### Electron affinity, ionisation energy and band gap of films that contain oxygen: calculated values

Listed below are 12 films that contain oxygen together with their electron affinity, ionisation energy and band gap. These quantities were computed with TPSS, and the calculations were run in VASP. The atomic positions and cell shapes were taken from earlier relaxations carried out with r2SCAN.

```
crystal	crystal structure	film	electron affinity (eV)	ionisation energy (eV)	band gap (eV)
CsRbO2(100)	Imm2	10.5 Å	0.89	1.929	1.039
SnO2(110)	rutile	13.5 Å	6.46	7.530	1.066
SrCaTi2O6(100)	I-42m	10.8 Å	3.56	6.228	2.664
LiInO2(110)	I4_1/amd	4.6 Å	3.71	4.933	1.222
ZnO(110)	zinc blende	8.0 Å	4.49	5.801	1.315
GeO2(101)	rutile	4.8 Å	4.64	8.204	3.559
NaSbO2(001)	C2/c	10.9 Å	2.94	4.725	1.789
ThSO(100)	P4/nmm	9.8 Å	2.91	4.880	1.972
RbO(100)	Immm	8.3 Å	0.82	1.865	1.042
SiO2(001)	P4_12_12	8.9 Å	4.03	8.063	4.030
Cs2O(11-20)	R-3m	10.3 Å	1.11	2.101	0.986
Li5AlO4(010)	Pmmn	12.8 Å	1.35	4.768	3.417
```

A larger electron affinity is, for the most part, accompanied by a higher ionisation energy. A counterexample is provided by SnO2(110) and GeO2(101). With an electron affinity of 6.46 eV, SnO2(110) exceeds the 4.64 eV of GeO2(101) in this respect, yet its ionisation energy is lower: 7.530 eV, as opposed to 8.204 eV for GeO2(101). The values of the ionisation energy span the interval between 1.865 eV, found for RbO(100), and 8.204 eV, found for GeO2(101).